The volume per atom, band gap and formation energy listed here for 10 crystals of space group R32 are calculated values (TPSS, VASP 6.6.1). Mean atomic masses come from the chemical formulas, not from the calculations.

| crystal | mean atomic mass (u) | volume per atom (Å³) | band gap (eV) | formation energy (eV/atom) |
|---|---|---|---|---|
| ZrAl2PbO6 | 44.84 | 10.49 | 2.130 | -2.68 |
| ScGaO3 | 32.54 | 10.89 | 3.888 | -2.72 |
| ScInO3 | 41.55 | 12.50 | 2.877 | -2.59 |
| Sc2ZrPbO6 | 48.43 | 12.91 | 2.394 | -2.89 |
| Sc5AlN6 | 27.98 | 12.97 | 0.723 | -1.74 |
| Ni3S2 | 48.04 | 13.24 | 0.000 | -0.29 |
| ZrIn2PbO6 | 62.41 | 13.70 | 1.896 | -1.83 |
| V3S2 | 43.39 | 14.24 | 0.000 | -0.45 |
| Mg6AsP2Br3 | 43.53 | 25.35 | 0.899 | -0.81 |
| Mg6As2PBr3 | 47.20 | 25.84 | 0.820 | -0.81 |

Of all entries, Mg6As2PBr3 reaches the largest volume per atom, 25.84 Å³, while ZrAl2PbO6 has the smallest volume per atom, 10.49 Å³. Sorting by volume per atom roughly sorts by formation energy as well, with higher formation energies mostly among crystals of larger volume per atom. Not every pair fits. Although the volume per atom of Mg6AsP2Br3 is larger than that of Ni3S2 (25.35 Å³, 13.24 Å³), its formation energy, -0.81 eV/atom, is lower than the -0.29 eV/atom of Ni3S2. Mean volume per atom: 12.10 Å³ for the 5 crystals that contain oxygen, 18.33 Å³ for the remaining ones.